Calculated elastic constant C33 and minimum optical phonon frequency of crystals of space group R3m

We report calculated elastic constant C33 and minimum optical phonon frequency for 17 crystals of space group R3m. Calculations used PET-MAD-S 1.6 in UPET 0.3.1. The mean atomic masses listed are formula-based values, not calculation results.

```
crystal      mean atomic mass (u)  C33 (GPa)  min. optical phonon at Γ (cm⁻¹)
Al2In2BN5                    36.4        448                             30.8
Sc3AlInN5                    34.7        440                            108.6
TiWBC                        63.6        393                            142.2
ZrHf2Ti2N5                   61.4        378                             90.0
YSc2In2N5                    47.8        360                             82.5
GaIn4As3N2                   78.2        161                             32.0
Al2In3As2P3                  64.1        131                             37.0
AlGa4Sb3As2                  82.1        115                             37.3
ZnSiSbP                      61.5        114                             65.1
NaAsBrN                      48.0        102                             59.4
Zn5Te3Se2                    86.8        101                             34.1
GaAlSb2                      85.1         98                             45.4
Mg2BeCd4Se7                  75.7         96                             22.3
Cd2Hg5Se7                   127.2         73                             14.1
ZnPbSeS                      95.9         67                             32.0
CuBiTe2                     131.9         65                             14.1
SnPbBiAs                    152.5         29                             27.4
```

Crystals with a higher elastic constant C33 tend to have a lower mean atomic mass. For GaIn4As3N2 and NaAsBrN the trend does not hold: GaIn4As3N2 has the higher elastic constant C33 (161 GPa, 102 GPa for NaAsBrN), and its mean atomic mass of 78.2 u is higher than the 48.0 u of NaAsBrN. Among the listed crystals, elastic constant C33 is highest for Al2In2BN5 (448 GPa) and lowest for SnPbBiAs (29 GPa).